Crystals of four elements: minimum direct gap, maximum zone-centre phonon frequency without LO shift and volume per atom

Each row is one of 8 crystals of four elements. The columns hold minimum direct gap, maximum zone-centre phonon frequency without LO shift and volume per atom. The values come from r2SCAN+SOC calculations run in the unnamed code.

```
crystal	structure	minimum direct gap (eV)	max. phonon at Γ, no LO shift (cm⁻¹)	volume per atom (Å³)
Cs2YCuBr6	Fm-3m	2.822	188	33.024
Cs2YAgBr6	Fm-3m	4.177	193	35.720
CsKPdBr4	Pmmm	1.456	244	38.503
Cs2NaYBr6	Fm-3m	4.614	199	36.447
KAgPdBr4	Pmmm	1.117	254	29.905
Al4SbAsP2	R3m	0.952	452	23.168
K2TaNbO6	P4/mmm	2.398	827	12.728
Cs2YInBr6	Fm-3m	3.130	185	41.499
```

The maximum zone-centre phonon frequency without LO shift ranges from 185 cm⁻¹ for Cs2YInBr6 to 827 cm⁻¹ for K2TaNbO6. Crystals with a larger volume per atom mostly have a lower maximum zone-centre phonon frequency without LO shift. CsKPdBr4 and Cs2YCuBr6 run against this tendency. The volume per atom of CsKPdBr4 is larger, at 38.503 Å³ against 33.024 Å³. Yet its maximum zone-centre phonon frequency without LO shift is higher, at 244 cm⁻¹ against 188 cm⁻¹. The mean maximum zone-centre phonon frequency without LO shift is 202 cm⁻¹ for the 5 crystals that contain caesium. For the remaining crystals it is 511 cm⁻¹.